**The density, formation energy and mean nearest-neighbour distance of crystals that contain zirconium**

I ran r2SCAN calculations in VASP 6.6.1 for 7 crystals that contain zirconium, and the table below gives the density, formation energy and mean nearest-neighbour distance that came out of them.

```
crystal	density (g/cm³)	formation energy (eV/atom)	mean nearest-neighbour distance (Å)
ZrTi2GeO8 (Cm)	4.49	-3.0378	1.92
ZrHfTi2O8 (Pmmm)	5.89	-3.5330	2.00
ZrTi2MoN4 (R3m)	6.84	-1.5101	2.15
ZrHf3C4 (Pmmm)	11.12	-1.1500	2.32
ZrTa2MoC2 (P3m1)	11.22	-0.5545	2.19
ZrTiMo2Si4 (Pmm2)	5.86	-0.3198	2.54
ZrHf5N6 (C2/m)	12.76	-1.9925	2.24
```

The mean nearest-neighbour distance and the formation energy broadly go together here, so that a larger mean nearest-neighbour distance usually comes with a higher formation energy. ZrHfTi2O8 and ZrTi2GeO8 go against the trend. With a mean nearest-neighbour distance of 2.00 Å, ZrHfTi2O8 lies above ZrTi2GeO8 at 1.92 Å, while its formation energy is lower, at -3.5330 eV/atom against -3.0378 eV/atom. Of all the crystals in the table, ZrTiMo2Si4 has the highest formation energy, at -0.3198 eV/atom, while ZrHfTi2O8 has the lowest, at -3.5330 eV/atom. Among the crystals that contain molybdenum, of which there are 3, the mean formation energy comes to -0.7948 eV/atom. The other crystals have a mean of -2.4283 eV/atom.